Work function and density of states near the Fermi level, films with (10-11) faces that contain boron

6 films with (10-11) faces that contain boron. Columns: work function and density of states near the Fermi level. Values calculated with r2SCAN, run in GPAW. Geometry from a prior relaxation with PBEsol.

```
crystal           crystal structure                     film  work function (eV)  DOS within 0.2 eV of the Fermi level (states/eV per atom)
Mg3Au2B10(10-11)                  –  11 Å, Au at the surface                 4.6                                                      0.148
AlB2(10-11)                  P6/mmm                   12.2 Å                 4.5                                                      0.095
Mg3Sc2B10(10-11)                  –  11 Å, Sc at the surface                 3.7                                                      0.211
ScB2(10-11)                  P6/mmm                   10.7 Å                 3.8                                                      0.315
MgB2(10-11)                       –  11 Å, Mg at the surface                 3.5                                                      0.231
Mg3Al2B10(10-11)                  –  11 Å, Al at the surface                 4.4                                                      0.219
```

Where the work function is larger, the density of states near the Fermi level is mostly lower. Exception: Mg3Au2B10(10-11) has the larger work function (4.6 eV vs 4.5 eV for AlB2(10-11)), but its density of states near the Fermi level is higher (0.148 states/eV per atom vs 0.095 states/eV per atom).